I ran r2SCAN calculations in the unnamed code for 11 crystals of the NiAs type, and the table below gives the bulk modulus, lattice parameter c and formation energy that came out of them.

```
crystal  bulk modulus (GPa)  c (Å)  formation energy (eV/atom)
PaN                   198.3   6.04                       -1.28
ZrTe                   99.0   7.87                       -0.96
CrP                   204.4   5.94                       -0.41
PdGe                  135.6   5.72                       -0.33
MoAs                  192.2   6.69                       -0.24
NiGe                  154.4   4.88                       -0.24
InAs                   70.1   6.75                       -0.11
AuBi                   85.5   5.59                       -0.01
AuSi                  117.9   5.47                        0.21
SiGe                   80.3   5.77                        0.47
SiSn                   67.8   6.92                        0.49
```

The bulk modulus tends to move opposite to the formation energy, in the sense that crystals whose formation energy is higher mostly have a lower bulk modulus. Not every pair fits, though. MoAs has a formation energy of -0.24 eV/atom and ZrTe one of -0.96 eV/atom, so MoAs is the one with the higher formation energy, and still its bulk modulus of 192.2 GPa is higher than the 99.0 GPa of ZrTe. Of all the crystals in the table, CrP has the highest bulk modulus, at 204.4 GPa, while SiSn has the lowest, at 67.8 GPa.